### Crystals of two elements: density of states near the Fermi level and density

Below are 8 crystals of two elements with their density of states near the Fermi level and density. All values were calculated with PBEsol using GPAW.

| crystal | DOS within 0.2 eV of the Fermi level (states/eV per atom) | density (g/cm³) |
|---|---|---|
| Ga2Cu (antifluorite) | 0.307 | 7.0 |
| Cu3Pd (Cu3Au type) | 0.382 | 10.0 |
| Al3Pt (C2/m) | 0.329 | 7.5 |
| LuRh2 (cubic Laves) | 0.594 | 12.5 |
| AgPt (WC type) | 0.395 | 16.0 |
| CaGa (Cmcm) | 0.471 | 3.6 |
| CaCd (R-3m) | 0.847 | 4.3 |
| Zn2C (Pnnm) | 0.102 | 6.5 |

Density does not follow density of states near the Fermi level in any clear way across these crystals. Of all entries, AgPt has the highest density, at 16.0 g/cm³, and CaGa the lowest, at 3.6 g/cm³.